Crystals of space group P4/nmm that contain tellurium compared by volume per atom and formation energy

Computed with MACE-MPA-0 (MACE): volume per atom and formation energy for 13 crystals of space group P4/nmm that contain tellurium.

```
crystal   volume per atom (Å³)  formation energy (eV/atom)
La2SbTe3                31.954                     −1.3706
LaSbTe                  31.827                     −1.3059
SnPbTeSe                31.407                     −0.4331
PrSbTe                  30.719                     −1.2028
NdSbTe                  30.201                     −1.1976
Ca2TeSe                 29.750                     −1.8348
LaBiTe2O                29.614                     −1.6417
Bi2Te2O                 29.613                     −0.5541
LaScTe                  27.762                     −0.9907
As2Te2O                 22.836                     −0.1538
LaCuTeO                 20.477                     −1.9695
CuBiTeO                 20.039                     −0.6482
Bi4TeSO4                19.276                     −1.0600
```

The volume per atom ranges from 19.276 Å³ for Bi4TeSO4 to 31.954 Å³ for La2SbTe3. I see no consistent link between the volume per atom and the formation energy in these data. Split the table: the 6 crystals that contain oxygen average 23.642 Å³ in volume per atom, the others 30.517 Å³. LaSbTe and SnPbTeSe have nearly the same volume per atom (31.827 Å³, 31.407 Å³) but clearly different formation energy: −1.3059 eV/atom vs −0.4331 eV/atom.